## Calculated density and density of states near the Fermi level for crystals of space group P4/mmm

The table lists the density and density of states near the Fermi level of 13 crystals of space group P4/mmm, all calculated with PBE in VASP 6.6.1.

| crystal | density (g/cm³) | DOS within 0.2 eV of the Fermi level (states/eV per atom) |
|---|---|---|
| TiCoGe2 | 7.452 | 0.7 |
| WMoSe6 | 5.168 | 0.8 |
| Zn2Al3Ni5 | 6.918 | 0.5 |
| InCu | 8.296 | 0.4 |
| CaZnSn2 | 5.797 | 0.5 |
| SrRuSO2 | 5.368 | 0.7 |
| HfTi2PbO6 | 8.154 | 0.3 |
| TaCo2Ir | 15.516 | 0.8 |
| Zn2NiHg | 10.209 | 0.4 |
| Ba2NbBiO6 | 6.868 | 0.1 |
| Sr2NiOsO6 | 7.004 | 0.6 |
| Mg6Zn2CN | 3.056 | 0.3 |
| Ca2NbSbO6 | 4.596 | 0.3 |

TaCo2Ir has the highest density in the table, 15.516 g/cm³, while Mg6Zn2CN has the lowest, 3.056 g/cm³. There is no clear pattern between density of states near the Fermi level and density across these crystals. These results do not settle whether every crystal here can be made. Some of them are only known on paper.